Here we have 8 crystals of space group Imm2, and for each of them the volume per atom, density, density of states near the Fermi level and formation energy as calculated with PBEsol. The calculations were run in VASP 6.6.1.

\begin{tabular}{lrrrr}
\hline
crystal & volume per atom (Å³) & density (g/cm³) & DOS within 0.2 eV of the Fermi level (states/eV per atom) & formation energy (eV/atom) \\
\hline
HfTaWN3 & 10.657 & 15.20 & 0.37 & -1.032 \\
ZrHfW2Mo2 & 17.852 & 12.86 & 0.48 & -0.147 \\
FeCoPd & 12.295 & 9.96 & 1.09 & 0.064 \\
InCuAg & 16.464 & 9.62 & 0.24 & 0.029 \\
TiTaVB3 & 10.920 & 7.91 & 0.29 & -0.492 \\
La2AgSi2Pb & 24.436 & 7.35 & 0.51 & -0.492 \\
InSbTe2Se & 28.425 & 6.67 & 0.42 & -0.149 \\
Al3Sb2As4P & 26.037 & 4.18 & 0.37 & -0.007 \\
\hline
\end{tabular}

On the whole, crystals with a higher density have a smaller volume per atom, though there are exceptions. The tendency does not always hold. For ZrHfW2Mo2 the density is 12.86 g/cm³, for TiTaVB3 it is 7.91 g/cm³. The volume per atom of ZrHfW2Mo2 is 17.852 Å³, which is larger than the 10.920 Å³ of TiTaVB3. One might expect ZrHfW2Mo2 to be less dense than TiTaVB3, given its larger volume per atom. Its atoms, however, are heavier on average (138 u compared with 52 u), and because density is mean atomic mass over volume per atom, that is enough to make ZrHfW2Mo2 the denser crystal. Of all the crystals listed, HfTaWN3 has the highest density (15.20 g/cm³) and Al3Sb2As4P the lowest (4.18 g/cm³).